### Calculated Debye temperature, Young's modulus and volume per atom of crystals of space group Pmmm that contain oxygen

Here we collect 17 crystals of space group Pmmm that contain oxygen. For each one the table gives the Debye temperature, Young's modulus and volume per atom, calculated with PET-OMat-S using UPET 0.3.1.

\begin{tabular}{lrrr}
\hline
crystal & elastic Debye temperature (K) & Young's modulus (GPa) & volume per atom (Å³) \\
\hline
KHf2FeO6 & 407.67 & 147.7 & 14.523 \\
HfNb2VO8 & 512.91 & 205.5 & 12.130 \\
Ta3WO8 & 414.82 & 211.8 & 12.234 \\
TaIrO4 & 410.31 & 217.3 & 11.540 \\
NbVIr2O8 & 482.78 & 226.2 & 11.211 \\
Nb3WO8 & 522.84 & 231.2 & 12.310 \\
Ti2TaRuO8 & 568.13 & 239.5 & 11.146 \\
Hf2TiNbO8 & 519.53 & 240.5 & 12.137 \\
TiTaO4 & 535.88 & 244.2 & 11.470 \\
HfTi2TaO8 & 542.32 & 246.8 & 11.619 \\
Ti2TaIrO8 & 530.79 & 247.3 & 11.170 \\
Hf2TiVO8 & 565.80 & 267.5 & 11.617 \\
TiTa2NbO8 & 547.93 & 269.3 & 11.851 \\
HfV3O8 & 636.72 & 272.0 & 10.954 \\
TiV3O8 & 746.92 & 272.9 & 10.395 \\
Hf3VO8 & 514.41 & 283.4 & 10.490 \\
HfSi2GeO8 & 696.91 & 315.9 & 9.764 \\
\hline
\end{tabular}

On the whole, a larger volume per atom goes with a lower Young's modulus in this table. Expect some exceptions. Not every pair follows this. For TiTa2NbO8 the volume per atom is 11.851 Å³ and the Young's modulus is 269.3 GPa. For Ti2TaRuO8 they are 11.146 Å³ and 239.5 GPa. So the larger volume per atom here comes with the higher Young's modulus. The volume per atom ranges from 9.764 Å³ for HfSi2GeO8 up to 14.523 Å³ for KHf2FeO6.